**Crystals of space group P2/m that contain chlorine: mean nearest-neighbour distance and lattice parameter b**

Using SevenNet, the mean nearest-neighbour distance and lattice parameter b were calculated at the SevenNet-0+D3(BJ) level for 6 crystals of space group P2/m that contain chlorine, and the values are summarised in the following table. The column for mean atomic mass requires no calculation, since it is fixed by the formula of each crystal.

```json
[
  {"crystal": "NaMgHCl2", "mean nearest-neighbour distance (Å)": 2.318, "b (Å)": 3.48, "mean atomic mass (u)": 24},
  {"crystal": "MgZnCl4", "mean nearest-neighbour distance (Å)": 2.466, "b (Å)": 3.59, "mean atomic mass (u)": 39},
  {"crystal": "ZnCdCl4", "mean nearest-neighbour distance (Å)": 2.505, "b (Å)": 3.70, "mean atomic mass (u)": 53},
  {"crystal": "CaZnCl4", "mean nearest-neighbour distance (Å)": 2.510, "b (Å)": 3.79, "mean atomic mass (u)": 41},
  {"crystal": "Mg2Br3Cl", "mean nearest-neighbour distance (Å)": 2.603, "b (Å)": 3.78, "mean atomic mass (u)": 54},
  {"crystal": "CaMgCd2Cl8", "mean nearest-neighbour distance (Å)": 2.610, "b (Å)": 3.84, "mean atomic mass (u)": 48}
]
```

Of the crystals considered, CaMgCd2Cl8 has the largest lattice parameter b, at 3.84 Å, whereas NaMgHCl2, at 3.48 Å, has the smallest. The lattice parameter b and the mean nearest-neighbour distance broadly increase together across the table. CaZnCl4 and Mg2Br3Cl depart from this pattern: with 3.79 Å against 3.78 Å, CaZnCl4 has the larger lattice parameter b, yet its mean nearest-neighbour distance of 2.510 Å is smaller than the 2.603 Å found for Mg2Br3Cl.